Table of band gaps for crystals of space group Pnnm

For this part of the report, 8 crystals of space group Pnnm were calculated with GLLB-SC in GPAW 26.7.0, and their band gaps are given in the table. The atomic positions and cell shapes came from an earlier relaxation with r2SCAN. The mean atomic mass in the table was not a result of the calculations but followed directly from the formula of each crystal.

| crystal | band gap (eV) | mean atomic mass (u) |
|---|---|---|
| SiC | 0.7 | 20 |
| Al2SiO5 | 8.9 | 20 |
| CaBr2 | 8.2 | 67 |
| FeAs2 | 0.5 | 69 |
| SiSn | 0.5 | 73 |
| InS | 2.5 | 73 |
| RuAs2 | 0.6 | 84 |
| OsSb2 | 0.4 | 145 |

When the crystals were compared, those with a larger band gap mostly had a lower mean atomic mass. The trend was broken by CaBr2 and SiC: although the band gap of CaBr2 (8.2 eV) was larger than that of SiC (0.7 eV), its mean atomic mass (67 u) was higher than that of SiC (20 u). Al2SiO5 had the largest band gap of all the crystals, 8.9 eV, whereas the band gap of OsSb2 was the smallest, 0.4 eV.